A computational survey of densities of states near the Fermi level in crystals that contain niobium

We report the densities of states near the Fermi level of 9 crystals that contain niobium, calculated at the LAK level with VASP 6.6.1. The crystal structures had previously been relaxed with r2SCAN. The column for mean atomic mass is taken from the formula and is not a result of the calculations. Whether all of these crystals can actually be prepared is not addressed by calculations of this type, and several exist only in theory.

| crystal | structure | mean atomic mass (u) | DOS within 0.2 eV of the Fermi level (states/eV per atom) |
|---|---|---|---|
| Nb2WCN2 | Amm2 | 68 | 0.076 |
| TiNb2CN2 | I4/mmm | 46 | 0.329 |
| Zr2HfNb2N5 | R3m | 62 | 0.357 |
| Hf2Nb3C2N3 | Imm2 | 70 | 0.397 |
| Zr3NbN4 | Pm-3m | 53 | 0.406 |
| Ta2Nb3N5 | R-3m | 71 | 0.435 |
| Ta2Nb3P5 | R-3m | 80 | 0.621 |
| Ta5NbPtIr | Pmm2 | 173 | 0.689 |
| Ta2Nb3As5 | R-3m | 102 | 0.732 |

On the whole, the data show a positive tendency, with a higher mean atomic mass mostly found alongside a higher density of states near the Fermi level. Zr3NbN4 and Nb2WCN2 run counter to this tendency. The density of states near the Fermi level of Zr3NbN4 (0.406 states/eV per atom) exceeds that of Nb2WCN2 (0.076 states/eV per atom), whereas the mean atomic mass of Zr3NbN4 (53 u) is lower than that of Nb2WCN2 (68 u). Values of the density of states near the Fermi level range from 0.076 states/eV per atom for Nb2WCN2 to 0.732 states/eV per atom for Ta2Nb3As5. The 6 crystals that contain nitrogen have a mean density of states near the Fermi level of 0.333 states/eV per atom, compared with 0.681 states/eV per atom for the remainder.